## Volume per atom and density computed for crystals that contain thorium

The table below lists the volume per atom and density of 8 crystals that contain thorium, all calculated with LDA in VASP 6.6.1. The densities here are likely slightly too high, since LDA usually gives volumes slightly smaller than measured.

\begin{tabular}{lrrr}
\hline
crystal & structure & volume per atom (Å³) & density (g/cm³) \\
\hline
ThS3 & P2\_1/m & 24.215 & 5.63 \\
ThSO & P4/nmm & 17.065 & 9.08 \\
ThS & rock salt & 22.405 & 9.79 \\
ThSeO & P4/nmm & 18.345 & 9.87 \\
ThTeO & P4/nmm & 20.705 & 10.04 \\
ThCo2H2 & P6/mmm & 10.569 & 11.06 \\
ThO2 & Pnma & 13.171 & 11.10 \\
ThNi2 & cubic Laves & 15.265 & 12.67 \\
\hline
\end{tabular}

The volume per atom tends to run against the density, being smaller for most crystals whose density is higher. A counterexample is ThTeO, whose density (10.04 g/cm³) is higher than that of ThSO (9.08 g/cm³) but whose volume per atom (20.705 Å³) is larger than the value for ThSO (17.065 Å³). For the 3 crystals that contain sulfur, the mean density comes to 8.17 g/cm³, and for the rest it comes to 10.95 g/cm³.